Using VASP 6.6.1 with LDA, we computed the bulk modulus, density and formation energy of 12 crystals that contain scandium, and the table reports the results.

```
crystal             bulk modulus (GPa)  density (g/cm³)  formation energy (eV/atom)
ScCd3C (Pm-3m)                      85            7.029                        0.78
La3Sc (Cu3Au type)                  38            6.400                        0.03
YSc2InN4 (P4/mmm)                  202            5.987                       −1.61
ScAlGaInO6 (R3)                    216            5.666                       −2.86
YScN2 (P4/mmm)                     198            5.351                       −2.12
YScAlN3 (P3m1)                     215            5.102                       −1.86
Sc2AlInO6 (R3)                     204            5.086                       −3.27
Sc6In2CN (Fm-3m)                   119            5.063                       −1.07
Sc2SeO2 (I4/mmm)                   114            4.753                       −3.20
Cs2NaScF6 (Fm-3m)                   52            4.696                       −3.56
Sc5GaN6 (P-62m)                    184            4.184                       −1.86
ScAlO3 (R-3)                       223            4.071                       −3.67
```

The highest density in the table belongs to ScCd3C (7.029 g/cm³), and the lowest to ScAlO3 (4.071 g/cm³). As a rule, though not without exceptions, the crystals with the higher formation energies also show the higher densities. Compared with ScAlGaInO6, Sc6In2CN has a higher formation energy (−1.07 eV/atom versus −2.86 eV/atom) but a density that is lower (5.063 g/cm³ versus 5.666 g/cm³), contrary to the general tendency.